The workflow computed lattice parameter a and band gap for 9 crystals of space group P-4m2 that contain tellurium. It used HSE06 as the method and VASP as the program. The results are collected in the following table. The column for mean atomic mass does not come from the calculations. It is derived from the formula of each crystal.

```
crystal      mean atomic mass (u)   a (Å)  band gap (eV)
Be4Te3Se                       62  3.9010           2.60
Al3CuAs2Te2                    69  4.1177           1.62
LiIn3P2Te2                     84  4.2880           1.50
In3CuP2Te2                     91  4.2805           0.81
AlAgTe2                        98  4.3183           1.45
MgCdTe2                        98  4.6103           2.30
In3AuP2Te2                    107  4.3218           0.17
GaAgTe2                       108  4.3292           0.53
HgPbTe2                       166  4.8196           0.45
```

The mean atomic mass and the lattice parameter a mostly rise together. Where the mean atomic mass is higher, the lattice parameter a is usually larger too. Compare In3AuP2Te2 with MgCdTe2. The mean atomic mass is 107 u for In3AuP2Te2 and 98 u for MgCdTe2, so it is higher for In3AuP2Te2. The lattice parameter a is 4.3218 Å for In3AuP2Te2 and 4.6103 Å for MgCdTe2, which is smaller for In3AuP2Te2. The largest lattice parameter a in the table is that of HgPbTe2, 4.8196 Å. The smallest is that of Be4Te3Se, 3.9010 Å.